**Net spin moments per atom for a set of crystals that contain yttrium**

The table below lists the net spin moments per atom of 10 crystals that contain yttrium, as calculated with PBE in Quantum ESPRESSO. Prior to these calculations, all structures were relaxed with PBEsol. It should be kept in mind that the mean atomic mass is determined by the formula, not by the calculations.

| crystal | net moment per atom (μB) | mean atomic mass (u) |
|---|---|---|
| Y2MnNiO6 (P-6m2) | 0.4 | 38.7 |
| Y2Ti2S3O3 (P-4m2) | 0.1 | 41.8 |
| YTiAl2O6 (I-42m) | 0.1 | 28.7 |
| YCoNi4 (Cmmm) | 0.5 | 63.8 |
| Y2Mn2S3O3 (P-4m2) | 0.7 | 43.2 |
| Y2Cr2S3O3 (P-4m2) | 0.6 | 42.6 |
| Y3Ni13B2 (P6/mmm) | 0.0 | 58.4 |
| YMnSi (P4/nmm) | 0.6 | 57.3 |
| Y2Co2S3O3 (P-4m2) | 0.1 | 44.0 |
| Y2Fe2S3O3 (P-4m2) | 0.4 | 43.4 |

The net spin moment per atom ranges from 0.0 μB for Y3Ni13B2 to 0.7 μB for Y2Mn2S3O3. Comparing the net spin moment per atom with the mean atomic mass across the table reveals no consistent pattern. A mean net spin moment per atom of 0.6 μB is found for the 3 crystals that contain manganese, as against 0.3 μB for the rest of the table. It should be borne in mind that such calculations cannot show whether every one of these crystals can be synthesised. Some are known only on paper.